This table lists the surface energy, net spin moment per atom, density of states near the Fermi level and work function of 12 films that contain palladium. All values were calculated with PBEsol in VASP.

| crystal | crystal structure | film | surface energy (J/m²) | net moment per atom (μB) | DOS within 0.2 eV of the Fermi level (states/eV per atom) | work function (eV) |
|---|---|---|---|---|---|---|
| CoNiPd2(110) | Pmm2 | 10.6 Å | 1.8 | 0.828 | 1.23 | 5.14 |
| CoPd(100) | Pmmn | 7.9 Å | 2.1 | 1.133 | 1.10 | 4.60 |
| NiPd(110) | P4/mmm | 3.8 Å | 2.1 | 0.573 | 1.67 | 5.13 |
| Ni3Pd2(001) | Immm | 19.9 Å | 1.9 | 0.557 | 1.68 | 4.75 |
| CoPdGe(100) | P4/nmm | 7.1 Å | 1.8 | 0.267 | 1.06 | 4.70 |
| FeCoPd(110) | I4mm | 7.8 Å | 2.2 | 1.652 | 1.09 | 4.79 |
| Ni2Pd(11-20) | CdI2 type | 6.5 Å | 2.1 | 0.577 | 1.77 | 4.67 |
| Co2Pd(110) | I4/mmm | 5.5 Å | 2.3 | 1.341 | 1.12 | 4.92 |
| Co6Pd(100) | C2/m | 3.9 Å | 3.0 | 1.614 | 1.38 | 4.56 |
| Fe3NiPdPt(010) | Amm2 | 7.4 Å | 2.4 | 1.683 | 0.92 | 4.81 |
| FePdSi4(11-20) | R-3m | 3.8 Å | 1.6 | 0.135 | 0.52 | 4.77 |
| Co2Pd4Si3(010) | Amm2 | 5.2 Å | 2.2 | 0.170 | 0.71 | 4.84 |

The net spin moment per atom spans a range from 0.135 μB for FePdSi4(11-20) to 1.683 μB for Fe3NiPdPt(010). Compare the surface energy with the net spin moment per atom. On the whole, a higher surface energy comes with a larger net spin moment per atom. Co2Pd4Si3(010) and CoNiPd2(110) break the pattern. Co2Pd4Si3(010) has the higher surface energy, at 2.2 J/m² against 1.8 J/m². Its net spin moment per atom, 0.170 μB, is smaller than the 0.828 μB of CoNiPd2(110).